The table below gives the distance to the site's neighbours and change in volume per atom of 14 zinc-doped crystals. All values were calculated with PBEsol in the unnamed plane-wave code.

```
crystal	crystal structure	defect	mean distance to neighbours (Å)	change in volume (%)
Cu2SiS3	Cmc2_1	Zn-doped, cell of 36 atoms	2.32	1.1
Ni3Cu3Sn2	Pmm2	Zn-doped, cell of 32 atoms	2.67	0.7
Nb2GaC	P6_3/mmc	Zn-doped, cell of 32 atoms	2.97	0.0
TaInO4	P2/c	Zn-doped, cell of 24 atoms	2.11	-1.5
GaInSb2	Cm	Zn-doped, cell of 24 atoms	2.62	-2.5
AgInTe2	I-42d	Zn-doped, cell of 32 atoms	2.64	-1.9
MnB2	P6/mmm	Zn-doped, cell of 24 atoms	2.28	2.4
Ag	P6_3/mmc	Zn-doped, cell of 36 atoms	2.84	-0.4
ScAlIn2O6	R3	Zn-doped, cell of 40 atoms	2.08	1.3
Ca3Ag3SbAs2	P-62m	Zn-doped, cell of 54 atoms	3.14	0.1
Cs4CdAsP	R3m	Zn-doped, cell of 28 atoms	2.25	-1.3
AgCl	rock salt	Zn-doped, cell of 32 atoms	2.49	0.7
Cu3Sn	P6_3/mmc	Zn-doped, cell of 24 atoms	2.62	-2.4
Ti3WSi2Ge2	Pm	Zn-doped, cell of 32 atoms	2.75	0.1
```

The largest distance to the site's neighbours in the table belongs to Zn-doped Ca3Ag3SbAs2, at 3.14 Å. The smallest belongs to Zn-doped ScAlIn2O6, at 2.08 Å. The distance to the site's neighbours does not follow the change in volume per atom in any clear way here. The 4 crystals that contain silver have a mean distance to the site's neighbours of 2.78 Å. For the others, the mean is 2.47 Å.